### Results for point defects in crystals that contain sulfur: maximum gap near the Fermi level and defect formation energy

Below are maximum gap near the Fermi level and defect formation energy for 11 point defects in crystals that contain sulfur, as obtained from calculations with PBEsol in ABINIT.

\begin{tabular}{lrrrr}
\hline
crystal & crystal structure & defect & max. gap near the Fermi level (eV) & defect formation energy (eV) \\
\hline
Hg2SeS & P-4m2 & Se vacancy, cell of 31 atoms & 0.39 & 1.62 \\
Zn4Hg2SeS5 & R3m & Hg vacancy (next to 3 S and 1 Se), cell of 35 atoms & 0.61 & 2.10 \\
SnS2 & Fd-3m & Sn vacancy, cell of 23 atoms & 0.66 & 3.46 \\
BiSbS3 & C2 & S vacancy (next to 1 Bi and 1 Sb), cell of 29 atoms & 0.74 & 0.73 \\
Cd6SeS5 & P3m1 & Li interstitial, cell of 37 atoms & 0.87 & -0.12 \\
Ag3AsS3 & R3c & As vacancy, cell of 27 atoms & 0.91 & 1.66 \\
Zn2SeS & Cm & Se interstitial, cell of 25 atoms & 1.01 & 2.65 \\
AlInS3 & P6\_3/mmc & Li interstitial, cell of 31 atoms & 1.11 & -0.41 \\
MgCd5Se3S3 & Pm & S vacancy (site 3 of 3), cell of 23 atoms & 1.33 & 2.82 \\
MgAl2S4 & Pnma & Al-on-Mg antisite, cell of 28 atoms & 2.75 & 2.27 \\
Li2S & I4/mmm & Li vacancy, −1\% biaxial strain in the (001) plane, cell of 47 atoms & 3.22 & 1.33 \\
\hline
\end{tabular}

The maximum gap near the Fermi level ranges from 0.39 eV for the Se vacancy in Hg2SeS to 3.22 eV for the Li vacancy in Li2S. Defect formation energy and maximum gap near the Fermi level show no consistent connection in these data.